## Computed shear modulus and formation energy for crystals that contain carbon

The entries in the table are the shear modulus and formation energy of 10 crystals that contain carbon, computed with SevenNet-0 in SevenNet.

| crystal | structure | shear modulus (GPa) | formation energy (eV/atom) |
|---|---|---|---|
| CuAg2SeC3S2N3 | Cm | 4 | 0.178 |
| TaNb5C3N3 | P-62m | 87 | -0.729 |
| TaNbSiC | R3m | 64 | -0.587 |
| Zr2TeC | P6_3/mmc | 66 | -0.931 |
| Zr2TaC | P6_3/mmc | 26 | -0.337 |
| Hf2Nb2C3 | I4/mmm | 97 | -0.678 |
| Zr4C3O | R-3m | 104 | -1.349 |
| TiNb2CN2 | P-6m2 | 128 | -0.871 |
| Si5Sn2C | Cmm2 | 31 | 0.312 |
| Nb2SiC | R-3m | 62 | -0.573 |

If the crystals are compared in pairs, the one with the higher shear modulus mostly has the lower formation energy. The trend does not hold for Hf2Nb2C3 and Zr2TeC. With 97 GPa, Hf2Nb2C3 has the higher shear modulus (against 66 GPa for Zr2TeC), but its formation energy is higher: -0.678 eV/atom against -0.931 eV/atom. Among the entries, 5 crystals contain niobium. Their shear modulus averages 88 GPa, while the others average 46 GPa. The highest shear modulus in the table belongs to TiNb2CN2 (128 GPa), the lowest to CuAg2SeC3S2N3 (4 GPa).